Below, the table shows the band gap and surface energy of 6 films that contain tellurium, as we calculate them with PBE in VASP 6.6.1.

```
crystal          crystal structure    film  band gap (eV)  surface energy (J/m²)
HgZnTe2(11-20)                 R3m   4.5 Å           1.63                    0.1
GaInTeSe(100)                   C2  12.7 Å           0.81                    0.1
CaTiTeO2(11-20)               P3m1   5.5 Å           0.80                    0.3
SnPbTe2(11-20)                R-3m   6.9 Å           0.00                    0.4
InTe(10-10)              NiAs type  15.0 Å           0.00                    0.2
ReTeS(001)                   F-43m  15.3 Å           0.00                    0.5
```

- With a band gap of 0.81 eV for GaInTeSe(100) and 0.80 eV for CaTiTeO2(11-20), the two crystals are almost equal in this respect, yet the surface energy is 0.1 J/m² for GaInTeSe(100) and 0.3 J/m² for CaTiTeO2(11-20).
- Most crystals follow one pattern here: the larger the band gap, the lower the surface energy.
- The trend breaks for CaTiTeO2(11-20) and InTe(10-10). Although the band gap of CaTiTeO2(11-20) is larger (0.80 eV, compared with 0.00 eV for InTe(10-10)), the surface energy of CaTiTeO2(11-20) is higher (0.3 J/m², compared with 0.2 J/m²).